Using VASP 6.6.1 and LAK, I worked out the band gap and mean nearest-neighbour distance of 7 crystals of space group P-3m1. The results are gathered in the table.

```
crystal  band gap (eV)  mean nearest-neighbour distance (Å)
Mg3SeO2           0.00                                 2.29
SiGe2             1.00                                 2.43
CoAuAs2           0.00                                 2.50
Ca3SeO2           2.00                                 2.56
Ta3Cu2            0.00                                 2.64
Sr3SeO2           2.27                                 2.74
Ba3SeO2           2.01                                 2.93
```

Consider Mg3SeO2 0.00 eV, Ca3SeO2 2.00 eV, Sr3SeO2 2.27 eV, Ba3SeO2 2.01 eV. Each step swaps one element for the next one down its group, yet the band gap does not move the same way at every step. I see a general tendency for the band gap to be larger when the mean nearest-neighbour distance is larger. It is a tendency, not a law. The tendency does not hold for Ta3Cu2 compared with SiGe2. Although the mean nearest-neighbour distance of Ta3Cu2 is larger (2.64 Å against 2.43 Å), its band gap, 0.00 eV, is smaller than the 1.00 eV of SiGe2. The 4 crystals that contain selenium average 1.57 eV in band gap. The remaining ones average 0.33 eV.